We report the maximum zone-centre phonon frequency without LO shift, mean nearest-neighbour distance and minimum optical phonon frequency of 15 crystals of three elements. All values were obtained from CHGNet 0.3.0 calculations performed with the chgnet package.

```
crystal,"max. phonon at Γ, no LO shift (cm⁻¹)",mean nearest-neighbour distance (Å),min. optical phonon at Γ (cm⁻¹)
Ge2TeS (P4/mmm),65.6,2.8682,-237.51
Ga4SbAs3 (Pmm2),143.3,2.5195,36.18
Ga4BiAs3 (Pmm2),171.0,2.5301,31.03
GaInP2 (R3m),261.4,2.4276,48.30
AlGa2P3 (P3m1),274.5,2.3798,55.77
MnIn2F4 (I4/mmm),378.9,2.2094,27.47
BaZrO3 (cubic perovskite),467.7,2.3035,106.84
HfNb3O8 (Pmm2),596.7,2.0429,-57.88
Sc3AlN4 (Cmmm),617.6,2.1665,-32.54
Cs2SiF6 (Fm-3m),677.6,2.0596,62.78
TiV3O8 (P2/m),683.6,1.9245,-79.92
NbMnO4 (P2/c),700.2,1.9533,-173.19
WGeO5 (Pmma),746.5,1.9051,-182.76
CrWO6 (Fm-3m),827.8,1.8331,-158.05
ScBO3 (R-3c),1119.3,1.5402,141.75
```

A higher maximum zone-centre phonon frequency without LO shift is, for the most part, accompanied by a smaller mean nearest-neighbour distance. One departure from the trend concerns Ga4BiAs3 and Ga4SbAs3: the maximum zone-centre phonon frequency without LO shift of Ga4BiAs3 is higher (171.0 cm⁻¹ versus 143.3 cm⁻¹), yet its mean nearest-neighbour distance (2.5301 Å) is larger than that of Ga4SbAs3 (2.5195 Å). Of all entries, Ge2TeS shows the largest mean nearest-neighbour distance, 2.8682 Å, whereas the mean nearest-neighbour distance of ScBO3, 1.5402 Å, is the smallest. The phonon frequencies are tabulated with imaginary values reported as negative numbers. Any such value signals that the structure is not stable in this configuration.